Gathered in the table are 10 crystals that contain lanthanum, together with their band gaps as calculated with VASP using r2SCAN. The crystal structures used here had previously been relaxed with PBEsol. Only the mean atomic mass is independent of the calculations, being determined by the formula alone.

| crystal | structure | band gap (eV) | mean atomic mass (u) |
|---|---|---|---|
| LaNbSn2O6 | Fm-3m | 1.53 | 57 |
| LaY3O6 | R-3 | 4.74 | 50 |
| LaYSc2O6 | I-42m | 3.76 | 41 |
| LaTi2S4I | P4/mmm | 0.00 | 61 |
| CsLaTiNbO6 | F-43m | 0.00 | 51 |
| NaLaPb2O6 | P4/mmm | 0.00 | 67 |
| La2ZnPbO6 | P4/mmm | 0.53 | 65 |
| La2Ni2I | P-6m2 | 0.00 | 104 |
| LaGa2 | P6/mmm | 0.00 | 93 |
| LaAl2BO6 | R32 | 3.71 | 30 |

Taken together, the entries show the mean atomic mass falling as the band gap grows in most cases, so that a larger band gap mostly goes with a lower mean atomic mass. A counterexample is provided by La2ZnPbO6, whose band gap is larger than that of CsLaTiNbO6 (0.53 eV against 0.00 eV) while its mean atomic mass is higher (65 u against 51 u). Averaged over the 7 crystals that contain oxygen, the band gap is 2.04 eV, while the other crystals average 0.00 eV.